# Table of shear modulus, mean nearest-neighbour distance and Poisson's ratio for crystals of space group I-4m2

The table lists the shear modulus, mean nearest-neighbour distance and Poisson's ratio of 17 crystals of space group I-4m2, calculated with PET-OMAD-S in UPET.

\begin{tabular}{lrrr}
\hline
crystal & shear modulus (GPa) & mean nearest-neighbour distance (Å) & Poisson's ratio \\
\hline
Cd3TeS2 & 14.51 & 2.58 & 0.373 \\
MgCd2Te2S & 12.54 & 2.67 & 0.368 \\
LiIn2BiSe2 & 9.76 & 2.63 & 0.363 \\
Mg2Zn2CdSe5 & 18.20 & 2.51 & 0.347 \\
Zn2CdSe2S & 24.17 & 2.43 & 0.328 \\
KLiCdTe2 & 7.70 & 3.02 & 0.327 \\
ScAl2N3 & 71.08 & 1.94 & 0.321 \\
Zn8Te4Se3S & 25.83 & 2.47 & 0.300 \\
HfPtRuSi2 & 92.86 & 2.46 & 0.299 \\
Be2CdS3 & 38.17 & 2.18 & 0.293 \\
Zn2BeSe3 & 33.38 & 2.34 & 0.286 \\
SrZnCuGe2 & 34.74 & 2.66 & 0.283 \\
Al3As2N & 46.42 & 2.21 & 0.283 \\
Al5As2P3 & 39.86 & 2.40 & 0.279 \\
Al2GaAsP2 & 40.56 & 2.38 & 0.274 \\
Ga3Sb2As & 30.04 & 2.56 & 0.261 \\
B3AsN2 & 209.64 & 1.69 & 0.170 \\
\hline
\end{tabular}

On the whole, as mean nearest-neighbour distance rises, shear modulus falls, with some departures. HfPtRuSi2 and Be2CdS3 do not fit. The mean nearest-neighbour distance is larger for HfPtRuSi2 (2.46 Å against 2.18 Å), while the shear modulus of HfPtRuSi2 is higher (92.86 GPa against 38.17 GPa). SrZnCuGe2 has a larger mean nearest-neighbour distance than Mg2Zn2CdSe5 (2.66 Å against 2.51 Å), yet a higher shear modulus (34.74 GPa against 18.20 GPa). This pair is a further exception. Mean nearest-neighbour distance ranges from 1.69 Å for B3AsN2 to 3.02 Å for KLiCdTe2.